# Table of calculated band gap and effective electron mass for crystals of four elements

The table below lists the band gap and effective electron mass of 9 crystals of four elements, calculated with PBEsol+D3 in SIESTA. All calculations were performed on structures that had been relaxed beforehand with PBEsol. Unlike the other columns, the mean atomic mass is derived from the formula alone and was not calculated.

```
crystal       structure  band gap (eV)  electron mass (mₑ)  mean atomic mass (u)
Cs2Sr2Br3Cl3      P-4m2          4.557               0.370                 78.71
LaAl2BiO6        P4/nbm          2.878               0.588                 49.78
LuGa2InO6            R3          2.416               0.253                 52.52
Si2GeSnO8          Cmm2          2.188               0.308                 31.29
Cs2Pb2Br3Cl3      P-4m2          1.615               0.215                102.63
Si4Ge3SnC8          R3m          1.168               0.319                 34.06
Al2GaSbP2            Cm          0.729               0.341                 51.23
Cs2Ge2Br3Cl3      P-4m2          0.413               0.091                 75.71
Cs2Sn2Br3Cl3      P-4m2          0.365               0.092                 84.93
```

At the two ends of the range in effective electron mass are Cs2Ge2Br3Cl3, with 0.091 mₑ, and LaAl2BiO6, with 0.588 mₑ. Crystals with a larger effective electron mass tend to have a larger band gap as well, although the relation is not strict. Not every pair follows the trend, however. Al2GaSbP2 has a larger effective electron mass than LuGa2InO6, with 0.341 mₑ compared with 0.253 mₑ, but its band gap of 0.729 eV is smaller than the 2.416 eV of LuGa2InO6. The sequence Cs2Ge2Br3Cl3 0.091 mₑ, Cs2Sn2Br3Cl3 0.092 mₑ, Cs2Pb2Br3Cl3 0.215 mₑ replaces one element by the next heavier member of its group, and the effective electron mass increases at every step.